For 16 sulfur vacancies in crystals that contain sulfur, the maximum gap near the Fermi level, outward shift of the neighbours and maximum shift of a host atom were calculated with r2SCAN+D3(BJ) using VASP, and the results are collected in the table.

```
crystal,crystal structure,defect,max. gap near the Fermi level (eV),mean outward shift of neighbours (Å),max. shift of a host atom (Å)
PtSnS4,P-3m1,"S vacancy (next to 3 Pt), cell of 23 atoms",0.6,0.0,0.039
WMo3SeS7,Cm,"S vacancy (site 6 of 7), cell of 23 atoms",0.4,0.0,0.041
WMo3S8,Pmm2,"S vacancy (site 1 of 4), cell of 23 atoms",0.5,0.0,0.046
Mo2SeS3,Pmm2,"S vacancy (site 2 of 3), cell of 23 atoms",0.3,0.0,0.049
W3MoS8,Pmm2,"S vacancy (site 3 of 4), cell of 23 atoms",0.5,0.0,0.049
Ga2SeS,P-6m2,"S vacancy, cell of 31 atoms",0.6,-0.1,0.130
Ga3InS4,P3m1,"S vacancy (site 4 of 4), cell of 31 atoms",0.6,-0.1,0.139
SiS2,Ibam,"S vacancy, cell of 35 atoms",3.1,0.0,0.338
ZrSeS,P3m1,"S vacancy, cell of 26 atoms",1.2,0.3,0.348
Hf2TiS6,C2/m,"S vacancy (next to 1 Hf and 2 Ti), cell of 26 atoms",1.0,0.3,0.361
ZrHf3Se3S5,Pm,"S vacancy (site 4 of 5), cell of 35 atoms",1.2,0.4,0.388
Sn4SeS7,P3m1,"S vacancy (site 3 of 7), cell of 35 atoms",0.8,0.1,0.622
Sb4Se3S3,Pm,"S vacancy (site 2 of 6), cell of 39 atoms",1.0,-0.2,0.648
ZrSnSeS3,P3m1,"S vacancy (site 2 of 3), cell of 23 atoms",0.7,0.0,0.673
PtSn3S8,C2/m,"S vacancy (site 3 of 4), cell of 23 atoms",1.5,-0.1,1.173
Hg2SO4,P2/c,"S vacancy, cell of 27 atoms",1.2,-0.6,1.444
```

On the whole, the maximum gap near the Fermi level was larger where the maximum shift of a host atom was larger, although the tendency was not strict. Comparing the S vacancy in ZrSnSeS3 with the S vacancy in SiS2 went against the tendency: the maximum shift of a host atom of the S vacancy in ZrSnSeS3 was larger (0.673 Å against 0.338 Å), yet its maximum gap near the Fermi level was smaller (0.7 eV against 3.1 eV). In this set, the maximum gap near the Fermi level was largest for the S vacancy in SiS2, with 3.1 eV, and smallest for the S vacancy in Mo2SeS3, with 0.3 eV. Among the crystals in the table, 4 contain molybdenum. Their mean maximum gap near the Fermi level came to 0.4 eV, while the remaining crystals averaged 1.1 eV.